**Results for crystals that contain lutetium: volume per atom and density**

The volume per atom and density in this table rest on calculations with PBE in the unnamed plane-wave code and cover 10 crystals that contain lutetium. The mean atomic mass does not come from the calculations. It follows from the formula.

```json
[
  {"crystal": "LuSc2N3 (P4mm)", "volume per atom (Å³)": 15.4, "mean atomic mass (u)": 51, "density (g/cm³)": 5.5},
  {"crystal": "Lu2Se3 (P-3m1)", "volume per atom (Å³)": 30.1, "mean atomic mass (u)": 117, "density (g/cm³)": 6.5},
  {"crystal": "LuSc2N3 (P6/mmm)", "volume per atom (Å³)": 13.1, "mean atomic mass (u)": 51, "density (g/cm³)": 6.5},
  {"crystal": "LuAg3P4 (P-3m1)", "volume per atom (Å³)": 18.6, "mean atomic mass (u)": 78, "density (g/cm³)": 7.0},
  {"crystal": "Lu2Si2O (P4/mmm)", "volume per atom (Å³)": 16.5, "mean atomic mass (u)": 84, "density (g/cm³)": 8.5},
  {"crystal": "Lu4Se (Pm-3m)", "volume per atom (Å³)": 29.8, "mean atomic mass (u)": 156, "density (g/cm³)": 8.7},
  {"crystal": "Lu2Ir2O7 (Fd-3m)", "volume per atom (Å³)": 11.9, "mean atomic mass (u)": 77, "density (g/cm³)": 10.8},
  {"crystal": "Lu3Au (Im-3m)", "volume per atom (Å³)": 27.7, "mean atomic mass (u)": 180, "density (g/cm³)": 10.8},
  {"crystal": "LuTa2Ag (P4/nmm)", "volume per atom (Å³)": 20.5, "mean atomic mass (u)": 161, "density (g/cm³)": 13.1},
  {"crystal": "LuTa2 (P6/mmm)", "volume per atom (Å³)": 21.7, "mean atomic mass (u)": 179, "density (g/cm³)": 13.7}
]
```

In most pairs of crystals, the one with the higher mean atomic mass also has the larger volume per atom. LuTa2 runs against this trend. Its mean atomic mass is higher than that of Lu2Se3 (179 u against 117 u), yet its volume per atom is smaller (21.7 Å³ against 30.1 Å³). Lu2Se3 shows the largest volume per atom in the table, at 30.1 Å³, while Lu2Ir2O7 shows the smallest volume per atom, at 11.9 Å³.